We calculated the mean nearest-neighbour distance, Young's modulus, elastic constant C44 and elastic constant C11 of 9 crystals of three elements with PBEsol, running the calculations in the unnamed code. The table gathers the results.

| crystal | mean nearest-neighbour distance (Å) | Young's modulus (GPa) | C44 (GPa) | C11 (GPa) |
|---|---|---|---|---|
| Ac2ZnHg (Heusler) | 3.3866 | 57.54 | 27.94 | 69.9 |
| LiTa2Mo (Heusler) | 2.7433 | 114.69 | 40.51 | 229.7 |
| TaCuIr2 (P4/mmm) | 2.6793 | 341.21 | 157.10 | 417.0 |
| ZnNiRu2 (P4/mmm) | 2.5782 | 155.93 | 130.18 | 333.9 |
| ScNiGe (P-62m) | 2.5426 | 191.63 | 92.66 | 220.7 |
| GaNi5P (P4/mmm) | 2.2945 | 258.30 | 111.17 | 318.2 |
| Ga3As2N (P3m1) | 2.2010 | 100.50 | 39.67 | 128.4 |
| MgSnO3 (R32) | 2.0453 | 204.66 | 79.29 | 273.4 |
| Zr3Si3N8 (P-6) | 1.8323 | 83.43 | 21.45 | 159.6 |

Sort the rows by elastic constant C11 and the elastic constant C44 mostly climbs along with it, so a higher elastic constant C11 usually means a higher elastic constant C44. LiTa2Mo and ScNiGe run against this tendency. LiTa2Mo has the higher elastic constant C11 of the two (229.7 GPa and 220.7 GPa), while its elastic constant C44 is lower (40.51 GPa and 92.66 GPa). Of all the crystals listed, TaCuIr2 has the highest elastic constant C44 and Zr3Si3N8 the lowest elastic constant C44, with 157.10 GPa and 21.45 GPa.